The table lists the density, mean nearest-neighbour distance and maximum atomic spin moment of 7 elemental crystals, calculated with r2SCAN+rVV10 in the unnamed plane-wave code.

| crystal | density (g/cm³) | mean nearest-neighbour distance (Å) | max. spin moment of an atom (μB) |
|---|---|---|---|
| Ni (hcp) | 9.359 | 2.43 | 0.7 |
| Co (bcc) | 9.018 | 2.42 | 2.0 |
| Fe (bcc) | 8.000 | 2.47 | 2.8 |
| Ni (fcc) | 9.364 | 2.45 | 0.8 |
| Ni (bcc) | 9.314 | 2.39 | 0.7 |
| Ti (bcc) | 4.486 | 2.84 | 1.0 |
| Co (fcc) | 9.138 | 2.47 | 1.9 |

Crystals with a larger maximum atomic spin moment mostly have a lower density. Exceptions exist. For Co (bcc), the maximum atomic spin moment is 2.0 μB and the density 9.018 g/cm³, for Ti they are 1.0 μB and 4.486 g/cm³, so the maximum atomic spin moment of Co (bcc) is larger while its density is higher. The mean density is 9.346 g/cm³ among the 3 crystals that contain nickel and 7.660 g/cm³ among the rest.